Minimum direct gap and effective electron mass for a set of crystals that contain zinc

For 12 crystals that contain zinc, we calculated minimum direct gap and effective electron mass with PBEsol, using VASP 6.6.1. The results are given in the following table. These calculations say nothing about whether all of the crystals can be made, and some of them have so far been described only on paper.

```
crystal	minimum direct gap (eV)	electron mass (mₑ)
Zn5PbSe4S2 (Cm)	1.5	0.180
MgZnCd2F8 (Immm)	3.5	0.456
Zn2SiGeAs4 (Pc)	0.6	0.251
ZnGe2O5 (P-1)	2.2	0.253
Na4ZnAsP (R3m)	0.8	0.175
ZnIn4P4S (R3m)	0.5	0.065
Zn3Hg2S5 (R3m)	0.3	0.074
ZnSiSbAs (I2_12_12_1)	0.3	0.044
Zn3CdTe3Se (Pmm2)	0.9	0.075
Zn8Te7Se (Pmm2)	1.0	0.090
MgZn2Te3 (I-4m2)	1.4	0.110
ZnSnO3 (Pca2_1)	0.7	0.148
```

The effective electron mass and the minimum direct gap tend to rise together: a larger effective electron mass usually comes with a larger minimum direct gap. An exception is found in Zn2SiGeAs4 and Zn8Te7Se. The effective electron mass is 0.251 mₑ for Zn2SiGeAs4 and 0.090 mₑ for Zn8Te7Se, so Zn2SiGeAs4 has the larger effective electron mass, while its minimum direct gap, 0.6 eV, is smaller than that of Zn8Te7Se, 1.0 eV.

The largest effective electron mass in the table belongs to MgZnCd2F8, at 0.456 mₑ, and the smallest to ZnSiSbAs, at 0.044 mₑ. The effective electron mass is almost equal for Zn2SiGeAs4 (0.251 mₑ) and ZnGe2O5 (0.253 mₑ), whereas the minimum direct gap is 0.6 eV for the former and 2.2 eV for the latter.